### Crystals that contain tellurium and their effective hole mass, band gap and effective electron mass

Here you find calculated effective hole mass, band gap and effective electron mass for 10 crystals that contain tellurium. The method is LDA, and the program is GPAW. Note the difference: the mean atomic mass is not computed. It is fixed by the formula.

| crystal | structure | hole mass (mₑ) | mean atomic mass (u) | band gap (eV) | electron mass (mₑ) |
|---|---|---|---|---|---|
| Mg8Te2Se3S3 | P3m1 | 0.48 | 48.92 | 1.32 | 0.215 |
| BeTe | zinc blende | 0.27 | 68.31 | 1.79 | 0.339 |
| Zn5CdTeSe3S2 | Cm | 0.24 | 72.33 | 0.61 | 0.103 |
| MgTe | wurtzite | 0.44 | 75.95 | 2.45 | 0.165 |
| Zn3Te2Se | P3m1 | 0.18 | 88.39 | 0.59 | 0.090 |
| Al2CdTe4 | I-4 | 0.27 | 96.68 | 1.61 | 0.301 |
| Zn5HgTe6 | P3m1 | 0.19 | 107.76 | 0.54 | 0.060 |
| Mg3Cd4HgTe8 | Pm | 0.21 | 109.00 | 0.83 | 0.083 |
| BiSbTe2S | R3m | 0.12 | 123.60 | 0.36 | 0.258 |
| CdPbTe2 | P3m1 | 0.41 | 143.70 | 0.51 | 0.288 |

Compare the mean atomic mass and band gap columns. Mostly, where the mean atomic mass is higher, the band gap is smaller. Compare MgTe (mean atomic mass 75.95 u, band gap 2.45 eV) with Mg8Te2Se3S3 (mean atomic mass 48.92 u, band gap 1.32 eV). MgTe has the higher mean atomic mass, yet the larger band gap. Of all crystals in the table, MgTe has the largest band gap (2.45 eV). BiSbTe2S has the smallest band gap (0.36 eV). Some of these crystals are known only on paper. These calculations do not tell us which ones can be made.